Below, the table shows the formation energies of 10 crystals that contain niobium, as we calculate them with PBE in CP2K. Unlike the other columns, the mean atomic mass is not a calculated result but follows from the formula.

```json
[
  {"crystal": "LaNbO4 (I4_1/a)", "formation energy (eV/atom)": -3.13, "mean atomic mass (u)": 49},
  {"crystal": "TiNbV2S8 (Cmm2)", "formation energy (eV/atom)": -0.96, "mean atomic mass (u)": 42},
  {"crystal": "Nb3W2Si3 (P6_3/mcm)", "formation energy (eV/atom)": -0.43, "mean atomic mass (u)": 91},
  {"crystal": "HfTi2Nb3N6 (Pmm2)", "formation energy (eV/atom)": -1.40, "mean atomic mass (u)": 53},
  {"crystal": "TaNb2Sb (Ama2)", "formation energy (eV/atom)": -0.17, "mean atomic mass (u)": 122},
  {"crystal": "NbAsP (Cm)", "formation energy (eV/atom)": -0.61, "mean atomic mass (u)": 66},
  {"crystal": "NbMoS4 (Pmn2_1)", "formation energy (eV/atom)": -0.71, "mean atomic mass (u)": 53},
  {"crystal": "Sr2NbGaO6 (Fm-3m)", "formation energy (eV/atom)": -2.67, "mean atomic mass (u)": 43},
  {"crystal": "YNbO4 (P2/c)", "formation energy (eV/atom)": -3.17, "mean atomic mass (u)": 41},
  {"crystal": "NbSn2BiO6 (P4/mmm)", "formation energy (eV/atom)": -1.21, "mean atomic mass (u)": 64}
]
```

Of all the crystals here, TaNb2Sb shows the highest formation energy, at -0.17 eV/atom, while YNbO4 shows the lowest formation energy, at -3.17 eV/atom. The formation energy and the mean atomic mass mostly rise together: a higher formation energy usually comes with a higher mean atomic mass.

The trend breaks for TiNbV2S8 and LaNbO4. Although the formation energy of TiNbV2S8 is higher (-0.96 eV/atom, compared with -3.13 eV/atom for LaNbO4), the mean atomic mass of TiNbV2S8 is lower (42 u, compared with 49 u). The mean formation energy is -2.54 eV/atom for the 4 crystals that contain oxygen, compared with -0.71 eV/atom for the rest of the table.